## Formation energy and lattice parameter a of crystals of space group Fm-3m that contain oxygen

The table summarizes the formation energy and lattice parameter a computed for 9 crystals of space group Fm-3m that contain oxygen, using the PBEsol method as implemented in VASP.

| crystal | formation energy (eV/atom) | a (Å) |
|---|---|---|
| Ba6GeSnO2 | -1.44 | 10.696 |
| LaTaSn2O6 | -2.13 | 8.561 |
| Ba2NaReO6 | -2.35 | 8.291 |
| ScNbPb2O6 | -2.38 | 8.100 |
| Ba2AlRuO6 | -2.40 | 7.849 |
| HfTiSn2O6 | -2.42 | 7.990 |
| LuAl2BiO6 | -2.70 | 7.399 |
| La2ZrZnO6 | -2.93 | 8.050 |
| La2ScTiO6 | -3.38 | 7.934 |

The formation energies range from -3.38 eV/atom for La2ScTiO6 to -1.44 eV/atom for Ba6GeSnO2. In most cases, the lattice parameter a is larger where the formation energy is higher. This tendency is not followed by Ba2AlRuO6 and La2ZrZnO6. Although the formation energy of Ba2AlRuO6 is higher (-2.40 eV/atom against -2.93 eV/atom), its lattice parameter a of 7.849 Å is smaller than the 8.050 Å of La2ZrZnO6. Another deviation is observed for LuAl2BiO6 relative to La2ScTiO6. The formation energy of LuAl2BiO6 is higher, at -2.70 eV/atom compared with -3.38 eV/atom, whereas its lattice parameter a is smaller, at 7.399 Å compared with 7.934 Å. Calculations of this kind do not indicate whether all of the listed crystals can be prepared, and some have been proposed only in theory.